A table of change in volume per atom, distance to the site's neighbours and gap between filled and empty levels for bismuth-doped crystals

In the table that follows, each of 10 bismuth-doped crystals is listed with its change in volume per atom, distance to the site's neighbours and gap between filled and empty levels, as calculated in the unnamed code with r2SCAN+rVV10.

| crystal | crystal structure | defect | change in volume (%) | mean distance to neighbours (Å) | gap between filled and empty levels (eV) |
|---|---|---|---|---|---|
| PbTe | rock salt | Bi-doped, cell of 32 atoms | -0.529 | 3.212 | 0.00 |
| ScInTe3 | Cmc2_1 | Bi-doped, cell of 30 atoms | -0.588 | 2.921 | 0.00 |
| ZnS | wurtzite | Bi-doped, cell of 36 atoms | 3.043 | 2.751 | 0.00 |
| Sb2Te2Se | R-3m | Bi-doped, cell of 35 atoms | 0.504 | 3.046 | 0.23 |
| PdGeS3 | C2/m | Bi-doped, cell of 30 atoms | 2.435 | 2.619 | 0.26 |
| Sr2SnO4 | Cmce | Bi-doped, cell of 28 atoms | 3.675 | 2.188 | 0.30 |
| SiS2 | Ibam | Bi-doped, cell of 48 atoms | 1.949 | 2.587 | 0.38 |
| CaTiGeO5 | C2/c | Bi-doped, cell of 32 atoms | 2.286 | 2.089 | 0.39 |
| GaN | zinc blende | Bi-doped, cell of 54 atoms | 2.565 | 2.247 | 0.50 |
| Al2AsP | Pm | Bi-doped, cell of 48 atoms | 1.402 | 2.626 | 1.34 |

A similar distance to the site's neighbours does not guarantee a similar gap between filled and empty levels. For Bi-doped PdGeS3 and Bi-doped Al2AsP the distance to the site's neighbours is 2.619 Å and 2.626 Å, but the gap between filled and empty levels is 0.26 eV and 1.34 eV. There is a general tendency for the gap between filled and empty levels to be smaller in crystals whose distance to the site's neighbours is larger, even if not every pair follows it. One exception is Bi-doped Al2AsP compared with Bi-doped Sr2SnO4. Its distance to the site's neighbours of 2.626 Å exceeds the 2.188 Å of Bi-doped Sr2SnO4, while its gap between filled and empty levels of 1.34 eV is larger than the 0.30 eV of Bi-doped Sr2SnO4. If we split the table, the 3 crystals that contain tellurium come to a mean gap between filled and empty levels of 0.08 eV, and the remaining ones to 0.45 eV.